# Computed band gap and effective hole mass for a set of crystals of four elements

For 7 crystals of four elements, the band gap and effective hole mass were calculated with r2SCAN+rVV10, using the unnamed plane-wave code. The table collects the results. The crystal structures had been relaxed with r2SCAN before these calculations. Unlike the other columns, the mean atomic mass comes from the chemical formula, not from the calculations.

```
crystal,structure,mean atomic mass (u),band gap (eV),hole mass (mₑ)
BeAg2SnSe4,I-4,82,0.85,0.34
KHf2FeO6,Amm2,55,1.26,1.82
KLaHf2O6,Amm2,63,4.08,1.40
MgSn2Pb3Te6,C2/m,137,0.76,0.13
TaVMoO8,Cm,41,1.39,2.29
Zn2CdTe2Se,Cm,96,1.19,0.24
Al5As2P2N,R3m,36,0.39,0.33
```

Of all entries, KLaHf2O6 shows the largest band gap and Al5As2P2N the smallest band gap. Crystals with a larger band gap mostly have a larger effective hole mass as well. The tendency does not hold for KLaHf2O6 and KHf2FeO6. The band gap of KLaHf2O6 is larger (4.08 eV against 1.26 eV), but its effective hole mass is smaller (1.40 mₑ against 1.82 mₑ). Among the 3 crystals that contain oxygen, the mean band gap is 2.24 eV. The other crystals give a mean of 0.80 eV.